The following data cover 17 crystals of space group Pmmn. For each, the table gives the formation energy and maximum zone-centre phonon frequency without LO shift, calculated with MACE-MPA-0 in MACE.

```
crystal,formation energy (eV/atom),"max. phonon at Γ, no LO shift (cm⁻¹)"
CrAl2N3,-0.9201,655.42
FePd3,-0.0931,210.10
Ge2SeS,-0.2073,227.12
MgHgO2,-1.5124,546.93
RuB2,-0.3074,687.94
Pd4SiGe,-0.4745,333.95
Cs3CuGe4,-0.1965,238.16
ZrNbC2,-0.7342,638.90
Ag3Sn,-0.0243,131.32
Cu3Sn,0.0046,194.55
CaZnO2,-2.2374,476.25
Hf2SiC,-0.6648,567.12
VCu3,0.1581,229.68
HfMoN2,-0.9255,458.38
ZnCuO2,-0.9494,420.45
HfPd4Si,-0.6543,288.67
InAu2Sb,-0.1473,157.30
```

The highest formation energy in the table belongs to VCu3 (0.1581 eV/atom). The lowest formation energy belongs to CaZnO2 (−2.2374 eV/atom). The maximum zone-centre phonon frequency without LO shift and the formation energy tend to run in opposite directions here. Where the maximum zone-centre phonon frequency without LO shift is higher, the formation energy is mostly lower. One exception is RuB2. Its maximum zone-centre phonon frequency without LO shift is higher than that of ZnCuO2 (687.94 cm⁻¹ against 420.45 cm⁻¹), yet its formation energy is higher (−0.3074 eV/atom against −0.9494 eV/atom). A mean formation energy of −1.5664 eV/atom is found for the 3 crystals that contain oxygen, against −0.3705 eV/atom for all other crystals in the table.